# Crystals of space group P6_3mc: density of states near the Fermi level, lattice parameter c and elastic constant C33

Values of density of states near the Fermi level, lattice parameter c and elastic constant C33 are given for 6 crystals of space group P6_3mc. All were obtained from PBE+D3(BJ) calculations performed with VASP.

| crystal | DOS within 0.2 eV of the Fermi level (states/eV per atom) | c (Å) | C33 (GPa) |
|---|---|---|---|
| TiS2 | 0.18 | 11.340 | 49 |
| HfTe2 | 0.31 | 13.407 | 48 |
| ReSeS | 0.73 | 12.623 | 66 |
| ReTeS | 0.78 | 13.121 | 70 |
| ReTeSe | 0.82 | 13.272 | 67 |
| NbTeSe | 1.00 | 13.133 | 75 |

In general, the density of states near the Fermi level is higher where the elastic constant C33 is higher. TiS2 and HfTe2 are one exception. TiS2 has the higher elastic constant C33 of the two, 49 GPa compared with 48 GPa, while its density of states near the Fermi level, 0.18 states/eV per atom, is lower than that of HfTe2, 0.31 states/eV per atom. For the 3 crystals that contain selenium, the density of states near the Fermi level averages 0.85 states/eV per atom. The remaining crystals average 0.42 states/eV per atom. NbTeSe has the highest density of states near the Fermi level in the table, 1.00 states/eV per atom. The lowest value, 0.18 states/eV per atom, belongs to TiS2.